Band gap and electron affinity computed for films that contain copper

For 11 films that contain copper, the table reports the band gap and electron affinity, computed at the HSEsol level in VASP 6.6.1. Before the present calculations, each structure was relaxed with PBEsol.

```json
[
  {"crystal": "CuScO2(11-20)", "crystal structure": "–", "film": "10 Å, Sc at the surface", "band gap (eV)": 3.567, "electron affinity (eV)": 1.4},
  {"crystal": "YCuSO(11-20)", "crystal structure": "R3m", "film": "7.6 Å", "band gap (eV)": 2.830, "electron affinity (eV)": 2.1},
  {"crystal": "Sc2AlCu3O6(11-20)", "crystal structure": "–", "film": "10 Å, Al at the surface", "band gap (eV)": 3.591, "electron affinity (eV)": 2.5},
  {"crystal": "LuCuIN(11-20)", "crystal structure": "P3m1", "film": "5.6 Å", "band gap (eV)": 1.969, "electron affinity (eV)": 2.5},
  {"crystal": "Sc2InCu3O6(11-20)", "crystal structure": "–", "film": "10 Å, In at the surface", "band gap (eV)": 2.034, "electron affinity (eV)": 3.1},
  {"crystal": "GaCuSe2(110)", "crystal structure": "I-42d", "film": "4.0 Å", "band gap (eV)": 2.810, "electron affinity (eV)": 3.5},
  {"crystal": "ScCuS2(11-20)", "crystal structure": "P3m1", "film": "9.3 Å", "band gap (eV)": 2.050, "electron affinity (eV)": 3.5},
  {"crystal": "GaCuO2(11-20)", "crystal structure": "P6_3/mmc", "film": "7.4 Å", "band gap (eV)": 2.124, "electron affinity (eV)": 3.6},
  {"crystal": "Cu2O(111)", "crystal structure": "Pn-3m", "film": "12.2 Å", "band gap (eV)": 1.846, "electron affinity (eV)": 3.9},
  {"crystal": "InCuSe2(110)", "crystal structure": "I-42d", "film": "8.2 Å", "band gap (eV)": 1.535, "electron affinity (eV)": 4.2},
  {"crystal": "TlCuSe2(110)", "crystal structure": "I-42d", "film": "8.3 Å", "band gap (eV)": 0.737, "electron affinity (eV)": 4.7}
]
```

Within the table, the band gap is largest for Sc2AlCu3O6(11-20), at 3.591 eV, and smallest for TlCuSe2(110), at 0.737 eV. As a tendency, the band gap is smaller for crystals whose electron affinity is larger. The tendency does not hold for GaCuSe2(110) and LuCuIN(11-20). Although the electron affinity of GaCuSe2(110) is larger (3.5 eV compared with 2.5 eV), its band gap, 2.810 eV, is larger than that of LuCuIN(11-20), 1.969 eV. Another exception is found for GaCuO2(11-20) and Sc2InCu3O6(11-20). Of the two, GaCuO2(11-20) has the larger electron affinity, at 3.6 eV against 3.1 eV, while its band gap (2.124 eV) is larger than that of Sc2InCu3O6(11-20) (2.034 eV). Of the crystals listed, 6 contain oxygen. Their mean band gap is 2.665 eV, against 1.820 eV for the remainder.